For 11 crystals that contain iodine, the transverse speed of sound and shear modulus given below were obtained from MACE-MPA-0 calculations performed with MACE.

```
crystal              transverse speed of sound (km/s)  shear modulus (GPa)
CaLi4Se2I2 (P4/mmm)                             1.753                  9.9
SrLi4Se2I2 (P4/mmm)                             1.750                 10.3
RbK3Sn2I12 (P1)                                 0.769                  2.4
Cs2InAuI6 (P4/mmm)                              1.230                  7.7
NaNdBiI (P4/mmm)                                1.650                 16.4
NaYBiI (P4/mmm)                                 1.776                 17.8
BaLi4Se2I2 (P4/mmm)                             1.740                 10.4
Na2AgI3 (P-3m1)                                 1.300                  7.6
Cs2AuAsI6 (P4/mmm)                              1.293                  8.4
LiPbIO (C2/m)                                   1.119                  6.9
Li6I3N (P-3m1)                                  2.197                 17.2
```

There is a tendency for the transverse speed of sound to increase along with the shear modulus: crystals with a higher shear modulus mostly have a higher transverse speed of sound. An exception is NaNdBiI: its shear modulus (16.4 GPa) is higher than that of CaLi4Se2I2 (9.9 GPa), yet its transverse speed of sound (1.650 km/s) is lower than that of CaLi4Se2I2 (1.753 km/s).

Replacing one element by the next member of its group lowers the transverse speed of sound each time: CaLi4Se2I2 1.753 km/s, SrLi4Se2I2 1.750 km/s, BaLi4Se2I2 1.740 km/s. Of all entries, Li6I3N shows the highest transverse speed of sound, 2.197 km/s, and RbK3Sn2I12 the lowest, 0.769 km/s. Separating the 5 crystals that contain lithium from the others gives mean values of the transverse speed of sound of 1.712 km/s and 1.336 km/s, respectively.